vdW-DF calculations in SIESTA supplied the minimum direct gaps of the 7 crystals that contain selenium in the following table. The structures used here come from an earlier relaxation carried out with PBE+D3(BJ). Unlike the other quantities, the mean atomic mass requires no calculation beyond the formula.

\begin{tabular}{lrr}
\hline
crystal & minimum direct gap (eV) & mean atomic mass (u) \\
\hline
BiSb3Te3Se3 (Cm) & 0.19 & 119.40 \\
In4Te2SeS (Pm) & 0.27 & 103.19 \\
Ga3InTe2Se2 (P3m1) & 0.42 & 92.14 \\
WMoTeSe3 (P3m1) & 0.89 & 107.38 \\
MoSeS (Cm) & 1.42 & 68.99 \\
Bi2Se3 (R-3m) & 0.30 & 130.97 \\
WMoSe4 (P-6m2) & 1.34 & 99.28 \\
\hline
\end{tabular}

MoSeS shows the largest minimum direct gap in the table (1.42 eV), BiSb3Te3Se3 the smallest (0.19 eV). Sorting the table by minimum direct gap shows the mean atomic mass decreasing for the most part. A departure from this is found for WMoTeSe3 and In4Te2SeS. Although the minimum direct gap of WMoTeSe3 is larger (0.89 eV versus 0.27 eV), its mean atomic mass is higher (107.38 u versus 103.19 u). Dividing the table by whether the crystals contain molybdenum gives a mean minimum direct gap of 1.22 eV for the 3 that do and 0.29 eV for those that do not.